## Computed mean nearest-neighbour distance, estimated Vickers hardness, elastic constant C44 and elastic constant C12 of crystals that contain silicon

Using SevenNet 0.13.0 with SevenNet-0, we calculated the mean nearest-neighbour distance, estimated Vickers hardness, elastic constant C44 and elastic constant C12 of 6 crystals that contain silicon, and the results are collected in the table.

\begin{tabular}{lrrrrr}
\hline
crystal & structure & mean nearest-neighbour distance (Å) & estimated Vickers hardness (GPa) & C44 (GPa) & C12 (GPa) \\
\hline
SiSn3 & P-4m2 & 2.70 & 2.2 & 16.5 & 36.38 \\
Si5Sn3 & R3 & 2.49 & 1.7 & 11.8 & 37.47 \\
Si9Ge & I-4 & 2.37 & 7.0 & 52.4 & 59.21 \\
Si5Sn2C & P-42m & 2.16 & 3.8 & 30.2 & 63.89 \\
Si6GeSnC6 & R3m & 1.95 & 10.0 & 52.8 & 90.59 \\
Si7GeC8 & R3m & 1.90 & 17.7 & 102.2 & 127.15 \\
\hline
\end{tabular}

Values of elastic constant C12 range from 36.38 GPa for SiSn3 up to 127.15 GPa for Si7GeC8. Ranks in elastic constant C12 and in mean nearest-neighbour distance run in exact reverse for every entry. Averaged over the 3 crystals that contain carbon, the elastic constant C12 is 93.88 GPa. For the rest, it is 44.35 GPa.